This table holds outward shift of the neighbours and defect formation energy of 10 point defects in crystals that contain lanthanum. None of it is measured. I calculated everything with PET-OMat-S in UPET 0.3.1.

| crystal | crystal structure | defect | mean outward shift of neighbours (Å) | defect formation energy (eV) |
|---|---|---|---|---|
| LaGdH6 | R-3m | Gd vacancy, cell of 31 atoms | 0.2 | 6.60 |
| LaIrSi3 | I4mm | Ir-on-La antisite, cell of 25 atoms | 0.0 | 4.41 |
| LaZn3Si2 | P6/mmm | La vacancy, cell of 35 atoms | 0.0 | 3.24 |
| LaAu | Cmcm | La vacancy, −0.5% biaxial strain in the (001) plane, cell of 23 atoms | 0.1 | 2.16 |
| La4Sb3 | I-43d | La vacancy, cell of 27 atoms | 0.0 | 1.67 |
| LaPtBi | half-Heusler | Pt-on-Bi antisite, cell of 24 atoms | 0.1 | 1.40 |
| LaB4C2 | P4/mmm | La vacancy, cell of 27 atoms | 0.0 | 1.32 |
| La2O3 | P-3m1 | O vacancy (6-fold site), −1% biaxial strain in the (0001) plane, cell of 29 atoms | 0.1 | 0.52 |
| Ba2LaTaCu2O8 | P4/mmm | La-on-Ba antisite, cell of 28 atoms | -0.1 | -1.51 |
| LaCu7O12 | Im-3 | La-on-Cu antisite (4-fold site), cell of 40 atoms | 0.4 | -5.51 |

In this table the outward shift of the neighbours does not follow the defect formation energy in any clear way. The defect formation energy ranges from -5.51 eV for the La-on-Cu antisite in LaCu7O12 to 6.60 eV for the Gd vacancy in LaGdH6. Mean defect formation energy: -2.17 eV for the 3 crystals that contain oxygen, 2.97 eV for the rest.

The energies assume neutral defects. Atoms added or removed come from or go to the pure elements.